Given: the elastic constant C12 and volume per atom of 14 crystals that contain indium, as calculated with PBE+D3(BJ) in VASP.

| crystal | C12 (GPa) | volume per atom (Å³) |
|---|---|---|
| GaInS2 (P-3m1) | 27 | 23.8 |
| GaInSe2 (P6_3mc) | 22 | 26.9 |
| InS (R3m) | 25 | 26.2 |
| InSbSe3 (R3m) | 36 | 25.7 |
| InN (zinc blende) | 110 | 15.8 |
| In2S3 (R-3m) | 43 | 22.1 |
| InSbI3Cl3 (P3) | 10 | 34.4 |
| Ga3InSeS3 (P3m1) | 26 | 23.4 |
| InTe (P6_3/mmc) | 16 | 35.4 |
| InBSbN (P-6m2) | 127 | 19.2 |
| InSe (P-6m2) | 23 | 29.3 |
| In2SeS (P3m1) | 23 | 27.7 |
| Ga3InSe3S (P3m1) | 24 | 24.8 |
| InP (wurtzite) | 48 | 25.6 |

InBSbN has the highest elastic constant C12 in the table, 127 GPa. InSbI3Cl3 has the lowest elastic constant C12, 10 GPa. Crystals with a larger volume per atom mostly have a lower elastic constant C12. The tendency does not hold for InP against Ga3InSeS3. With a volume per atom of 25.6 Å³ against 23.4 Å³, InP still has an elastic constant C12 of 48 GPa, which is higher than the 26 GPa of Ga3InSeS3. Likewise, InSbSe3 has a larger volume per atom than Ga3InSe3S, 25.7 Å³ compared with 24.8 Å³, and still its elastic constant C12 is higher, 36 GPa compared with 24 GPa.